Calculated Fermi velocity and density of states near the Fermi level are given for 12 crystals of space group P4/mmm that contain bismuth. The calculations were done with PBE in FLEUR. Relaxation of the structures was done beforehand, with PBEsol. The mean atomic mass was not calculated here. It is given by the chemical formula alone.

```
crystal	mean Fermi velocity (×10⁵ m/s)	mean atomic mass (u)	DOS within 0.2 eV of the Fermi level (states/eV per atom)
AlBiN2	7.49	66	0.19
GaBiN2	7.72	77	0.26
RbBi	9.69	147	0.39
AgBi	11.64	158	0.38
MgPbBi2	9.48	162	0.50
BiSb	14.04	165	0.53
CuPbBi2	9.38	172	0.47
ZnPbBi2	10.03	173	0.50
InTlBi2	8.95	184	0.51
Tl2BiSb	6.46	185	0.49
AuBi3	10.87	206	0.47
HgPbBi2	9.78	206	0.53
```

A mean density of states near the Fermi level of 0.50 states/eV per atom is obtained for the 4 crystals that contain lead. The remaining crystals give 0.40 states/eV per atom. When the crystals are compared, a higher density of states near the Fermi level is usually matched by a higher mean atomic mass. BiSb is an exception. Its density of states near the Fermi level is higher than that of AuBi3 (0.53 states/eV per atom against 0.47 states/eV per atom). Yet its mean atomic mass, 165 u, is lower than that of AuBi3, 206 u.